Calculated values of surface energy and mean nearest-neighbour distance for films with (110) faces

For 15 films with (110) faces, the surface energy and mean nearest-neighbour distance were calculated with MACE-MPA-0, using MACE 0.3.16, and are given in the following table.

| crystal | crystal structure | film | surface energy (J/m²) | mean nearest-neighbour distance (Å) |
|---|---|---|---|---|
| BeCo(110) | CsCl type | 9.2 Å | 2.761 | 2.22 |
| TiAlRu2(110) | Heusler | 8.5 Å | 2.466 | 2.58 |
| AgRu3(110) | P4/mmm | 3.8 Å | 2.080 | 2.59 |
| Pt(110) | fcc | 12.6 Å | 2.074 | 2.74 |
| TiTaC2(110) | P4/mmm | 11.0 Å | 2.012 | 2.14 |
| MnFeNi2(110) | Pmmm | 6.3 Å | 1.944 | 2.47 |
| TiCo(110) | CsCl type | 10.4 Å | 1.833 | 2.50 |
| MnFePdSi(110) | F-43m | 4.1 Å | 1.318 | 2.42 |
| SnO2(110) | Pbcn | 7.3 Å | 1.204 | 2.03 |
| AlPt(110) | P4/mmm | 4.5 Å | 0.971 | 2.63 |
| AgAu(110) | P4/mmm | 10.3 Å | 0.833 | 2.91 |
| Ni2SiGe(110) | Pmm2 | 4.5 Å | 0.819 | 2.36 |
| ScAsO4(110) | I4_1/amd | 9.7 Å | 0.733 | 1.79 |
| CdPtPb(110) | half-Heusler | 9.2 Å | 0.528 | 2.81 |
| TiO2(110) | rutile | 6.5 Å | 0.233 | 1.86 |

Within this table, the surface energy and the mean nearest-neighbour distance show no clear relation. The 3 crystals that contain oxygen have a mean surface energy of 0.723 J/m². For the remaining crystals the mean is 1.637 J/m². With respect to the surface energy, the extremes are BeCo(110) at 2.761 J/m² and TiO2(110) at 0.233 J/m².